We report bulk modulus, shear modulus and formation energy of 17 crystals that contain hafnium, all computed with PBEsol using VASP.

| crystal | structure | bulk modulus (GPa) | shear modulus (GPa) | formation energy (eV/atom) |
|---|---|---|---|---|
| BaSrHfTiO6 | Pmmm | 177.2 | 108.33 | -3.3523 |
| HfWO5 | Pmma | 205.3 | 85.09 | -2.7224 |
| HfSnO4 | Cmmm | 204.5 | 97.23 | -2.7003 |
| HfSn2O6 | I4/mmm | 228.4 | 69.17 | -2.2204 |
| HfZn2GeO6 | R3 | 212.2 | 94.95 | -2.1819 |
| ZrHfS4 | P2_1/m | 83.5 | 41.44 | -1.5824 |
| Hf3CN2 | P6_322 | 271.4 | 172.24 | -1.5805 |
| Hf2NbCN2 | I4mm | 289.9 | 180.03 | -1.4631 |
| HfTi3N2 | Amm2 | 213.9 | 118.23 | -1.4442 |
| ZrHfSi2S2 | Imma | 142.5 | 93.70 | -1.2945 |
| HfSi5N8 | F-43m | 275.0 | 144.43 | -1.1222 |
| SrHfRu4Si4 | C2/m | 165.4 | 74.64 | -0.6737 |
| HfRuTe | half-Heusler | 161.6 | 66.07 | -0.6502 |
| Hf3Ge | Pm-3n | 124.9 | 49.88 | -0.2823 |
| HfTaC2 | P-4m2 | 203.1 | 69.30 | -0.2108 |
| ZrHfZn | I4mm | 112.7 | 46.66 | -0.1763 |
| HfTa | Cmmm | 151.4 | 36.99 | 0.1548 |

Among these crystals, Hf2NbCN2 shows the highest bulk modulus and ZrHfS4 the lowest, with 289.9 GPa and 83.5 GPa. Shear modulus and bulk modulus tend to increase together across the table.

An exception is BaSrHfTiO6: its shear modulus is higher than that of HfSn2O6 (108.33 GPa against 69.17 GPa), yet its bulk modulus is lower (177.2 GPa against 228.4 GPa). Averaged over the 4 crystals that contain nitrogen, the bulk modulus is 262.6 GPa. The remaining crystals average 167.1 GPa.